The mean nearest-neighbour distance and Poisson's ratio of crystals that contain ruthenium from calculation

The table lists the mean nearest-neighbour distance and Poisson's ratio of 9 crystals that contain ruthenium, calculated with PBEsol in Quantum ESPRESSO 7.5.

```
crystal,mean nearest-neighbour distance (Å),Poisson's ratio
RuWGe2 (Heusler),2.65,0.4020
ZrAl2Ru (F-43m),2.73,0.3811
Ti2CuRu (P4/mmm),2.63,0.3348
TaNbRuW (F-43m),2.74,0.3019
Ga2RhRu (Heusler),2.59,0.2930
Ti3Ru4Si (Im-3m),2.60,0.2803
YRu2P2 (I4/mmm),2.48,0.2506
Al2Ru (Fddd),2.57,0.2455
RuB2 (Fddd),2.02,0.2439
```

Across the table, the Poisson's ratio and the mean nearest-neighbour distance mostly increased together. One deviation concerned RuWGe2 and TaNbRuW. Although RuWGe2 had the higher Poisson's ratio, with 0.4020 against 0.3019, its mean nearest-neighbour distance (2.65 Å) was smaller than that of TaNbRuW (2.74 Å). The extremes of the Poisson's ratio were 0.4020 for RuWGe2 and 0.2439 for RuB2.